The table below lists the band gaps of 8 crystals that contain oxygen, as I calculated them with SCAN+rVV10 in VASP. All calculations start from structures that I relaxed earlier with r2SCAN. No calculation was needed for the mean atomic mass, since the formula fixes it.

| crystal | structure | band gap (eV) | mean atomic mass (u) |
|---|---|---|---|
| LaY3Te4O4 | C2 | 0.00 | 82 |
| BiO2 | C2/c | 1.53 | 80 |
| La2O3 | R-3c | 4.15 | 65 |
| SbO2 | C2/c | 2.67 | 51 |
| Zr3HfO8 | C222 | 4.54 | 48 |
| HfTi3O8 | C222 | 2.70 | 38 |
| AsO2 | C2/c | 2.48 | 36 |
| V2O3 | R-3c | 0.00 | 30 |

I see no clear relation between the mean atomic mass and the band gap in this table. For AsO2 2.48 eV, SbO2 2.67 eV, BiO2 1.53 eV, I find the band gap going up at some steps and down at others.